### Results for point defects in crystals that contain carbon: change in volume per atom, distance to the site's neighbours and density of states near the Fermi level

The change in volume per atom, distance to the site's neighbours and density of states near the Fermi level in this table rest on calculations with r2SCAN in VASP 6.6.1 and cover 11 point defects in crystals that contain carbon.

| crystal | crystal structure | defect | change in volume (%) | mean distance to neighbours (Å) | DOS within 0.4 eV of the Fermi level (states/eV per atom) |
|---|---|---|---|---|---|
| Si3C | Pmn2_1 | N-doped, cell of 32 atoms | -0.3 | 1.9522 | 0.119 |
| TiTa2MoC2 | P3m1 | W-doped, cell of 24 atoms | -0.3 | 2.1208 | 0.356 |
| Ti3Mo3C2N4 | P3m1 | 8.33% O | 0.0 | 2.1797 | 0.425 |
| WMo2C3 | P-6m2 | 25% Nb | 1.7 | 2.2679 | 0.277 |
| Nb4InC3 | P6_3/mmc | 4.17% Zr | 0.5 | 2.2971 | 0.260 |
| MgZrInC | P-6m2 | B-doped, cell of 32 atoms | 1.2 | 2.3180 | 0.297 |
| ZrHfCN | R3m | B-doped, cell of 28 atoms | 0.8 | 2.3222 | 0.225 |
| ZrNbCN | P3m1 | 11.1% O | 0.1 | 2.3283 | 0.250 |
| HfTa4NbC6 | P2/m | O-doped, cell of 24 atoms | 0.4 | 2.3638 | 0.273 |
| ZrTiCN | P4mm | Cl-doped, cell of 32 atoms | 2.8 | 2.4774 | 0.323 |
| Si4Ge3C | R3m | 6.25% In | 1.9 | 2.5135 | 0.106 |

A larger change in volume per atom generally goes along with a larger distance to the site's neighbours in this table, although the trend is not strict. Against the trend, the distance to the site's neighbours of WMo2C3 with 25% Nb is smaller than that of ZrNbCN with 11.1% O, 2.2679 Å against 2.3283 Å, although its change in volume per atom is larger, 1.7 % against 0.1 %. Si4Ge3C with 6.25% In shows the largest distance to the site's neighbours in the table, at 2.5135 Å, while N-doped Si3C shows the smallest distance to the site's neighbours, at 1.9522 Å.